Below you will find 6 crystals of space group P4/mmm, together with their effective hole mass and band gap. These numbers were calculated using the unnamed plane-wave code and r2SCAN+rVV10. A separate method, PBEsol, was used to relax the crystal structures before these calculations were run. Only the mean atomic mass column was not calculated in this way: it is taken from the formula.

<table>
<tr><th>crystal</th><th>hole mass (mₑ)</th><th>band gap (eV)</th><th>mean atomic mass (u)</th></tr>
<tr><td>Ba2CrHgS4</td><td>0.26</td><td>0.7</td><td>82</td></tr>
<tr><td>BaHfIn2O6</td><td>0.75</td><td>1.4</td><td>64</td></tr>
<tr><td>Ti2SnPbO6</td><td>0.42</td><td>1.5</td><td>52</td></tr>
<tr><td>BaSc2HfO6</td><td>1.05</td><td>2.0</td><td>50</td></tr>
<tr><td>BaHfAl2O6</td><td>2.06</td><td>2.5</td><td>47</td></tr>
<tr><td>La2ScAlO6</td><td>0.77</td><td>3.4</td><td>45</td></tr>
</table>

The largest band gap in this table is that of La2ScAlO6, 3.4 eV, while the smallest is that of Ba2CrHgS4, 0.7 eV. The ranking by mean atomic mass is the ranking by band gap read backwards.